**Crystals that contain oxygen: elastic constant C33 and elastic constant C44**

What follows is a table of elastic constant C33 and elastic constant C44 for 13 crystals that contain oxygen, computed with SevenNet-l3i5+D3(BJ) in SevenNet. These calculations say nothing about whether every one of these crystals can be synthesised, and some exist only on paper.

| crystal | structure | C33 (GPa) | C44 (GPa) |
|---|---|---|---|
| RbTlO | P4/nmm | 33 | 4.25 |
| RbNaI2O8 | R-3m | 52 | 0.68 |
| Na2NbBiO6 | R3 | 163 | 50.70 |
| LuYO3 | R-3c | 172 | 61.66 |
| Y2ScInO6 | R3 | 172 | 62.38 |
| Ba5Ta2Nb2O15 | P-3m1 | 182 | 46.77 |
| LaLuNb2O8 | I-4 | 186 | 33.60 |
| ZnO | wurtzite | 199 | 34.44 |
| LaY2AlO6 | R3 | 215 | 52.08 |
| Sr2HfTiO6 | P4mm | 225 | 78.50 |
| ScAlIn2O6 | R3 | 234 | 79.48 |
| BNO4 | I-4 | 274 | 142.44 |
| MgSiO3 | R3c | 346 | 115.75 |

The elastic constant C44 and the elastic constant C33 mostly move together in this table, with a higher elastic constant C44 usually meaning a higher elastic constant C33. An example that does not fit is LuYO3, whose elastic constant C44 of 61.66 GPa is higher than the 34.44 GPa of ZnO, while its elastic constant C33, at 172 GPa, is lower than the 199 GPa of ZnO. Na2NbBiO6 and LaLuNb2O8 go against the trend as well. The elastic constant C44 of Na2NbBiO6 is higher (50.70 GPa compared with 33.60 GPa), but its elastic constant C33 (163 GPa) is lower than that of LaLuNb2O8 (186 GPa). BNO4 has the highest elastic constant C44 in the table, at 142.44 GPa. The lowest elastic constant C44 belongs to RbNaI2O8, at 0.68 GPa.